For this table we took 9 crystals of space group Amm2 and ran PET-MAD-S 1.6 calculations in UPET to get their mean nearest-neighbour distance and density. The mean atomic mass in the table was not a calculated result. It followed directly from the formula.

```
crystal	mean nearest-neighbour distance (Å)	mean atomic mass (u)	density (g/cm³)
Hf2TiMoN2	2.091	88	10.7
AlB3P2N2	1.771	19	3.1
InB3P2N2	1.709	30	4.0
K5PS4Cl2	2.655	35	1.9
Ga3InSb3As	2.619	96	5.5
Zr2HfTiO8	1.997	45	6.8
Hf3Nb5N8	2.195	70	10.3
Li4TaAlO6	1.866	28	4.4
GaB3P2N2	1.783	24	3.8
```

- Looking down the density column, Hf2TiMoN2 came out on top with 10.7 g/cm³, while K5PS4Cl2 was at the other end with 1.9 g/cm³.
- We saw density follow mean atomic mass in the main, so that a higher mean atomic mass usually went with a higher density.
- An exception we marked was K5PS4Cl2. Its mean atomic mass of 35 u was higher than the 28 u of Li4TaAlO6, but its density of 1.9 g/cm³ came out lower than the 4.4 g/cm³ of Li4TaAlO6.
- We saw that K5PS4Cl2 was less dense than Li4TaAlO6 despite its heavier atoms. They simply took up more room, at 30.51 Å³ per atom versus 10.51 Å³.
- We saw the same thing again with Ga3InSb3As and Hf3Nb5N8. Of the two, Ga3InSb3As had the higher mean atomic mass (96 u versus 70 u), and still it had the lower density, 5.5 g/cm³ versus 10.3 g/cm³.
- Although Ga3InSb3As had the heavier atoms, it was the less dense of the two. Its volume per atom was 28.93 Å³, while that of Hf3Nb5N8 was 11.18 Å³, and that accounted for the difference.
- Down the group, AlB3P2N2 3.1 g/cm³, GaB3P2N2 3.8 g/cm³, InB3P2N2 4.0 g/cm³, each step gave a greater value of density than the one before.
- We grouped together the 3 crystals that contain hafnium. Their density averaged 9.3 g/cm³, while the other crystals averaged 3.8 g/cm³.

We should keep in mind that calculations of this kind do not settle whether all of these crystals can be made. Some are known only on paper.